## Band gap, mean nearest-neighbour distance and density of crystals that contain bromine

Here you find calculated band gap, mean nearest-neighbour distance and density for 9 crystals that contain bromine. The method is r2SCAN+D3(BJ), and the program is GPAW. The mean atomic mass is not a calculated result. It follows from the formula.

\begin{tabular}{lrrrr}
\hline
crystal & mean atomic mass (u) & band gap (eV) & mean nearest-neighbour distance (Å) & density (g/cm³) \\
\hline
Na3LiBr2Cl2 (Cmm2) & 38.3 & 4.974 & 2.534 & 2.208 \\
NbBr4 (C2/m) & 82.5 & 1.069 & 2.534 & 4.737 \\
HBr (rock salt) & 40.5 & 0.000 & 2.420 & 4.743 \\
PbBr4 (P-43m) & 105.4 & 0.831 & 2.554 & 4.846 \\
NbAlAs2Br2 (P2/m) & 71.6 & 0.000 & 2.594 & 5.135 \\
RuBr3 (P6\_3/mcm) & 85.2 & 0.000 & 2.501 & 5.395 \\
MoTe4Br (P-1) & 114.4 & 0.961 & 2.750 & 6.279 \\
BiBr (C2/m) & 144.4 & 0.853 & 2.941 & 6.859 \\
AuBr (rock salt) & 138.4 & 0.000 & 2.863 & 9.794 \\
\hline
\end{tabular}

Compare the mean atomic mass and mean nearest-neighbour distance columns. Mostly, where the mean atomic mass is higher, the mean nearest-neighbour distance is larger too. Take RuBr3 and NbAlAs2Br2. The mean atomic mass of RuBr3 is higher (85.2 u vs. 71.6 u), but its mean nearest-neighbour distance is smaller (2.501 Å vs. 2.594 Å). This goes against the trend.